### Elastic constant C44, minimum optical phonon frequency and Poisson's ratio of crystals of space group F-43m

Calculations with MACE-MPA-0 in MACE give the elastic constant C44, minimum optical phonon frequency and Poisson's ratio of the 15 crystals of space group F-43m shown in the table.

```
crystal     C44 (GPa)  min. optical phonon at Γ (cm⁻¹)  Poisson's ratio
MgZnAl4O8         134                           195.23             0.28
Al4GaCuO8         111                           148.43             0.30
AlCu2Ru           108                           160.82             0.36
MnGaFePt          106                           144.17             0.35
Mg4TiSiO8          99                           174.35             0.26
AlNiCuRh           97                           140.99             0.41
Mg4TiSnO8          86                           149.15             0.29
AlCu2Mo            81                           146.41             0.41
TiNiWMo            81                           121.83             0.37
KBaZrNbO6          78                            60.86             0.26
Zn4TeO7            50                            49.23             0.36
Ag2PdSn            40                            92.36             0.43
FeMo4Se8           38                            52.71             0.30
GaNi4CuSe8         34                            77.18             0.34
LiAlPtSn           16                            90.79             0.45
```

A higher minimum optical phonon frequency mostly goes with a higher elastic constant C44 in this table. Compare LiAlPtSn and Zn4TeO7: the minimum optical phonon frequency is 90.79 cm⁻¹ for LiAlPtSn and 49.23 cm⁻¹ for Zn4TeO7, so LiAlPtSn has the higher minimum optical phonon frequency. Its elastic constant C44, however, is lower: 16 GPa against 50 GPa. The mean minimum optical phonon frequency is 172.91 cm⁻¹ over the 3 crystals that contain magnesium and 107.15 cm⁻¹ over the rest. The minimum optical phonon frequency ranges from 49.23 cm⁻¹ for Zn4TeO7 to 195.23 cm⁻¹ for MgZnAl4O8.

Whether every crystal in the list can be made is not decided by such calculations. Some of them are purely hypothetical.